### Point defects in crystals that contain oxygen, computed maximum gap near the Fermi level and maximum atomic spin moment

Calculated maximum gap near the Fermi level and maximum atomic spin moment for 16 point defects in crystals that contain oxygen follow. Method: PBEsol, program: Quantum ESPRESSO.

```
crystal,crystal structure,defect,max. gap near the Fermi level (eV),max. spin moment of an atom (μB)
FeOF,Pmn2_1,"O vacancy, cell of 23 atoms",0.31,3.25
MgMnO2,C2/m,"Mn vacancy, cell of 31 atoms",0.48,3.94
SrTiO3,P4/mmm,"N-doped, +1% biaxial strain in the (001) plane, cell of 30 atoms",1.11,0.47
GeSnO4,Pmn2_1,"Ge vacancy, cell of 23 atoms",1.14,0.61
Mg2V2O7,P-1,3.57% As,1.30,0.67
Sr2PbO4,Pbam,"Sr vacancy, cell of 27 atoms",1.46,0.28
Si3GeO8,C2,"Cu interstitial, cell of 25 atoms",1.77,0.28
Al2GaInO6,R3,16.7% N,1.98,0.54
LiO,P-62m,"Cl-doped, cell of 36 atoms",1.98,0.07
HfTiPb2O6,R3m,25% Ag,2.05,0.32
Sc2O3,P-3m1,5.56% N,2.73,0.61
LiAlO2,R-3m,"Pb-doped, −0.75% biaxial strain in the (0001) plane, cell of 28 atoms",3.07,0.15
SiO2,P2_1,"Sb-doped, cell of 36 atoms",3.22,0.20
La2O3,P-3m1,"La vacancy, +1.5% biaxial strain in the (0001) plane, cell of 29 atoms",3.86,0.30
LaMg2TaO6,R-3,"Ba-doped, cell of 40 atoms",4.06,0.08
LaYO3,P3m1,"La vacancy, cell of 29 atoms",4.08,0.27
```

The largest maximum gap near the Fermi level in the table belongs to the La vacancy in LaYO3 (4.08 eV), the smallest to the O vacancy in FeOF (0.31 eV). Maximum gap near the Fermi level and maximum atomic spin moment tend to move in opposite directions: where maximum gap near the Fermi level is larger, maximum atomic spin moment is usually smaller. An exception: the La vacancy in La2O3 has a larger maximum gap near the Fermi level than Cl-doped LiO (3.86 eV, 1.98 eV), while its maximum atomic spin moment of 0.30 μB is larger than the 0.07 μB of Cl-doped LiO. The same break in the trend shows for Sc2O3 with 5.56% N and the Sr vacancy in Sr2PbO4. The maximum gap near the Fermi level of Sc2O3 with 5.56% N is larger, 2.73 eV against 1.46 eV, while its maximum atomic spin moment (0.61 μB) is larger than that of the Sr vacancy in Sr2PbO4 (0.28 μB).